Table: density and volume per atom for crystals of space group Fm-3m that contain tungsten

We calculate density and volume per atom for 13 crystals of space group Fm-3m that contain tungsten with PBE, using VASP, and list them below. The calculations do not produce the mean atomic mass. The formula determines it.

| crystal | density (g/cm³) | volume per atom (Å³) | mean atomic mass (u) |
|---|---|---|---|
| Sc3W | 6.45 | 20.5 | 80 |
| Zr3W | 9.24 | 20.5 | 114 |
| Al3W | 7.10 | 15.5 | 66 |
| CsW3 | 14.83 | 19.2 | 171 |
| KInW2O6 | 8.09 | 12.7 | 62 |
| Na7W | 2.54 | 28.2 | 43 |
| WHCl6 | 2.83 | 29.2 | 50 |
| W3B | 16.44 | 14.2 | 141 |
| CoW3 | 17.00 | 14.9 | 153 |
| NbAl6W | 2.82 | 32.2 | 55 |
| LiW6S | 15.32 | 15.5 | 143 |
| WTe3 | 10.30 | 22.8 | 142 |
| Al6W | 4.76 | 17.2 | 49 |

Of all entries, NbAl6W has the largest volume per atom, 32.2 Å³, and KInW2O6 the smallest, 12.7 Å³. Across the table, volumes per atom and densities mostly move in opposite directions. Not every pair follows the rule. The volume per atom of WTe3 is larger than that of Al6W, 22.8 Å³ against 17.2 Å³, yet its density, 10.30 g/cm³, is higher than that of Al6W, 4.76 g/cm³. WTe3 is denser than Al6W even with a larger volume per atom, because its atoms are heavier on average (142 u against 49 u). Density divides mean atomic mass by volume per atom, and here the mass term wins.